## Exercise: comparing minimum optical phonon frequency, maximum zone-centre phonon frequency without LO shift and volume per atom across crystals of three elements

We start from a table of 8 crystals of three elements. The columns give the minimum optical phonon frequency, maximum zone-centre phonon frequency without LO shift and volume per atom, which were obtained from PBE+D3(BJ) calculations run in SIESTA.

<table>
<tr><th>crystal</th><th>structure</th><th>min. optical phonon at Γ (cm⁻¹)</th><th>max. phonon at Γ, no LO shift (cm⁻¹)</th><th>volume per atom (Å³)</th></tr>
<tr><td>RbK5I6</td><td>C2/m</td><td>36</td><td>133.8</td><td>43.65</td></tr>
<tr><td>RbLaCl4</td><td>R-3m</td><td>47</td><td>244.4</td><td>31.10</td></tr>
<tr><td>Ga2SbAs</td><td>P3m1</td><td>43</td><td>254.8</td><td>26.38</td></tr>
<tr><td>Cd4SeS3</td><td>P3m1</td><td>24</td><td>306.2</td><td>25.65</td></tr>
<tr><td>GaAlP2</td><td>P3m1</td><td>89</td><td>448.2</td><td>20.52</td></tr>
<tr><td>SnPbO2</td><td>P4/nmm</td><td>29</td><td>474.1</td><td>19.62</td></tr>
<tr><td>Si3PbC4</td><td>Pmm2</td><td>134</td><td>851.4</td><td>12.08</td></tr>
<tr><td>Mg3ZnO4</td><td>Pm-3m</td><td>169</td><td>521.0</td><td>9.58</td></tr>
</table>

As a rule, a higher maximum zone-centre phonon frequency without LO shift tends to come with a smaller volume per atom in this table, though not in every case. An exception appears with Si3PbC4 and Mg3ZnO4. Although Si3PbC4 has the higher maximum zone-centre phonon frequency without LO shift (851.4 cm⁻¹ against 521.0 cm⁻¹), its volume per atom of 12.08 Å³ is larger than the 9.58 Å³ of Mg3ZnO4. Of all the crystals listed, RbK5I6 has the largest volume per atom, 43.65 Å³, while Mg3ZnO4 has the smallest, 9.58 Å³.